13 crystals that contain sulfur, extinction coefficient at 193 nm, reflectance at 589 nm and refractive index at 193 nm. All values calculated with r2SCAN in VASP.

\begin{tabular}{lrrrr}
\hline
crystal & structure & extinction coefficient at 193 nm & reflectance at 589 nm (\%) & refractive index at 193 nm \\
\hline
Li2GaInS4 & I-42m & 1.187 & 16 & 2.51 \\
LaSO & Cmce & 1.223 & 18 & 2.28 \\
HgS & rock salt & 1.349 & 35 & 1.14 \\
Mg3ZnS4 & P-43m & 1.412 & 14 & 2.75 \\
Cu2GeS3 & Cm & 1.601 & 27 & 2.32 \\
Ag2HgSnSe2S2 & C2 & 1.614 & 26 & 2.11 \\
ScInAg2S4 & P2/m & 1.695 & 25 & 1.69 \\
In4Cu4Se7S & Imm2 & 1.701 & 27 & 1.85 \\
Mg3ZnSe2S2 & Pm & 1.715 & 15 & 2.56 \\
Ga4In3AgS8 & P4/m & 1.861 & 20 & 2.01 \\
AlGaTeSeS & Cc & 1.960 & 22 & 2.09 \\
Ga2TeSeS & Cc & 1.982 & 24 & 1.99 \\
CuSiBiS & R3m & 2.064 & 39 & 1.84 \\
\hline
\end{tabular}

Refractive index at 193 nm ranges from 1.14 for HgS to 2.75 for Mg3ZnS4. The table shows a tendency toward a lower refractive index at 193 nm in crystals with a higher reflectance at 589 nm. The tendency does not hold for Cu2GeS3 and Ga4In3AgS8. Although the reflectance at 589 nm of Cu2GeS3 (27 %) is higher than that of Ga4In3AgS8 (20 %), its refractive index at 193 nm (2.32) is higher than that of Ga4In3AgS8 (2.01).